**Point defects in crystals that contain sulfur: calculated change in volume per atom, gap between filled and empty levels, maximum atomic spin moment and distance to the site's neighbours**

The values in the table were obtained from HSE06 calculations in the unnamed code and cover the change in volume per atom, gap between filled and empty levels, maximum atomic spin moment and distance to the site's neighbours of 11 point defects in crystals that contain sulfur.

<table>
<tr><th>crystal</th><th>crystal structure</th><th>defect</th><th>change in volume (%)</th><th>gap between filled and empty levels (eV)</th><th>max. spin moment of an atom (μB)</th><th>mean distance to neighbours (Å)</th></tr>
<tr><td>Mg2AlAgS4</td><td>I-42m</td><td>Na-doped, cell of 40 atoms</td><td>1.11</td><td>0.1</td><td>0.1</td><td>2.66</td></tr>
<tr><td>Ag3AsS4</td><td>Pmn2_1</td><td>Br-doped, cell of 32 atoms</td><td>1.91</td><td>0.7</td><td>0.2</td><td>2.80</td></tr>
<tr><td>CuCSN</td><td>R3m</td><td>6.25% Cd</td><td>3.45</td><td>1.2</td><td>0.2</td><td>2.34</td></tr>
<tr><td>Cu2AgPS4</td><td>Pmn2_1</td><td>Pb-doped, cell of 32 atoms</td><td>5.17</td><td>0.8</td><td>0.2</td><td>2.76</td></tr>
<tr><td>MgHgS2</td><td>Cm</td><td>Au-doped, cell of 32 atoms</td><td>0.10</td><td>0.9</td><td>0.3</td><td>2.53</td></tr>
<tr><td>In2S3</td><td>R-3c</td><td>Sb-doped, cell of 40 atoms</td><td>2.04</td><td>0.7</td><td>0.3</td><td>2.84</td></tr>
<tr><td>BaAl2Se2S2</td><td>Cccm</td><td>6.25% As</td><td>0.12</td><td>1.4</td><td>0.4</td><td>2.46</td></tr>
<tr><td>Ga2S3</td><td>Cc</td><td>As-doped, cell of 40 atoms</td><td>1.12</td><td>1.2</td><td>0.4</td><td>2.44</td></tr>
<tr><td>Sc2S3</td><td>Fddd</td><td>Ti-doped, cell of 40 atoms</td><td>-0.63</td><td>1.4</td><td>0.8</td><td>2.52</td></tr>
<tr><td>Cu2ZnSnS4</td><td>I-42m</td><td>W-doped, cell of 40 atoms</td><td>-0.78</td><td>1.0</td><td>1.2</td><td>2.31</td></tr>
<tr><td>ZnS</td><td>P6_3mc</td><td>Rh-doped, cell of 32 atoms</td><td>0.46</td><td>1.7</td><td>1.9</td><td>2.39</td></tr>
</table>

- The gap between filled and empty levels ranged from 0.1 eV for Na-doped Mg2AlAgS4 to 1.7 eV for Rh-doped ZnS, so these two crystals had the smallest and the largest gap between filled and empty levels in the set.
- A larger maximum atomic spin moment tended to go with a larger gap between filled and empty levels in this set.
- Comparing Au-doped MgHgS2 with CuCSN with 6.25% Cd went against the tendency: the maximum atomic spin moment of Au-doped MgHgS2 was larger (0.3 μB against 0.2 μB), yet its gap between filled and empty levels was smaller (0.9 eV against 1.2 eV).
- Averaged over the 3 crystals that contain silver, the gap between filled and empty levels was 0.5 eV. For the other crystals, the mean was 1.2 eV.